The density of states near the Fermi level, formation energy and degree of spin polarisation near the Fermi level listed here for 11 crystals that contain bismuth are calculated values. We obtained them with PBEsol in GPAW. Keep in mind that the mean atomic mass is fixed by the formula alone and is not a calculated result.

| crystal | structure | DOS within 0.2 eV of the Fermi level (states/eV per atom) | mean atomic mass (u) | formation energy (eV/atom) | degree of spin polarisation (%) |
|---|---|---|---|---|---|
| Ca2HfMnBi4 | P-4m2 | 0.51 | 143.69 | -0.3527 | 57.0 |
| CaCoNiBi2 | I-4m2 | 0.89 | 115.13 | -0.0952 | 39.8 |
| FeBiBr | Pmn2_1 | 0.71 | 114.91 | -0.0010 | 47.3 |
| MnGaFeBi | Pmn2_1 | 0.70 | 97.37 | 0.1810 | 18.7 |
| InCo6BiN2 | P4/mmm | 0.76 | 70.54 | 0.0299 | 58.1 |
| CoRuBi2O6 | C2/m | 0.54 | 67.40 | -0.9441 | 0.9 |
| AlRuBi2O6 | P4/mmm | 0.36 | 64.20 | -1.4149 | 4.8 |
| BiFeO3 | P4mm | 0.28 | 62.56 | -1.1831 | 27.5 |
| TiAlBi2O6 | Amm2 | 0.37 | 58.88 | -2.0865 | 40.6 |
| LaFe2BiO6 | P4/mmm | 0.50 | 55.56 | -1.7779 | 66.3 |
| TiMn2BiO6 | R3 | 0.41 | 46.27 | -1.8394 | 100.0 |

Sorting by degree of spin polarisation near the Fermi level does not put the crystals in any recognisable order of mean atomic mass. Of the crystals listed, TiMn2BiO6 has the highest degree of spin polarisation near the Fermi level (100.0 %) and CoRuBi2O6 the lowest (0.9 %). A nearly equal degree of spin polarisation near the Fermi level does not mean a similar mean atomic mass. Ca2HfMnBi4 has 57.0 % and 143.69 u, InCo6BiN2 has 58.1 % and 70.54 u.